This table covers 9 films with (11-20) faces. Their minimum direct gap, surface energy and mean nearest-neighbour distance were calculated with PBEsol using VASP 6.6.1.

```
crystal	crystal structure	film	minimum direct gap (eV)	surface energy (J/m²)	mean nearest-neighbour distance (Å)
MgCdTe2(11-20)	R3m	11.4 Å	1.8	0.32	2.76
MgCd3Te2S2(11-20)	R3m	4.3 Å	2.2	0.26	2.54
CdS(11-20)	wurtzite	10.3 Å	1.7	0.39	2.48
ZnCdSe2(11-20)	R3m	8.3 Å	1.6	0.32	2.46
Al2SbP(11-20)	R3m	4.1 Å	1.9	0.55	2.39
Y2ScAlN4(11-20)	R3m	4.9 Å	0.3	2.51	2.10
Ga2PN(11-20)	P3m1	3.5 Å	2.2	0.38	1.94
MgGeN2(11-20)	R3m	8.0 Å	0.7	1.27	1.86
B2CS(11-20)	R3m	8.7 Å	0.9	1.25	1.64
```

The mean nearest-neighbour distance ranges from 1.64 Å for B2CS(11-20) to 2.76 Å for MgCdTe2(11-20). The surface energy and the mean nearest-neighbour distance mostly move in opposite directions in this table. Compared with Ga2PN(11-20), Al2SbP(11-20) has a higher surface energy, 0.55 J/m² against 0.38 J/m². Even so, its mean nearest-neighbour distance of 2.39 Å is larger than that of Ga2PN(11-20), 1.94 Å.